The table below lists the effective hole mass, Young's modulus and longitudinal speed of sound of 10 crystals of two elements, all calculated with r2SCAN in VASP 6.6.1.

| crystal | structure | hole mass (mₑ) | Young's modulus (GPa) | longitudinal speed of sound (km/s) |
|---|---|---|---|---|
| SiO2 | Pbcn | 1.028 | 576 | 12.2 |
| CrSi2 | P6_422 | 1.150 | 418 | 9.4 |
| ZrO2 | fluorite | 0.720 | 301 | 8.1 |
| CaF2 | fluorite | 1.983 | 116 | 6.9 |
| HfO2 | P4_2/mnm | 1.927 | 291 | 6.4 |
| SnC | zinc blende | 0.185 | 228 | 6.2 |
| GeS2 | P3_121 | 1.206 | 42 | 4.1 |
| CuBr | zinc blende | 0.637 | 32 | 3.5 |
| BaTe | rock salt | 0.431 | 45 | 3.3 |
| CsH | rock salt | 0.756 | 16 | 2.3 |

The Young's modulus and the longitudinal speed of sound go roughly hand in hand: a higher Young's modulus usually comes with a higher longitudinal speed of sound. HfO2 and CaF2 show that the rule can fail. The Young's modulus is higher for HfO2 (291 GPa) than for CaF2 (116 GPa), whereas the longitudinal speed of sound is lower for HfO2 (6.4 km/s) than for CaF2 (6.9 km/s). The longitudinal speed of sound ranges from 2.3 km/s for CsH to 12.2 km/s for SiO2.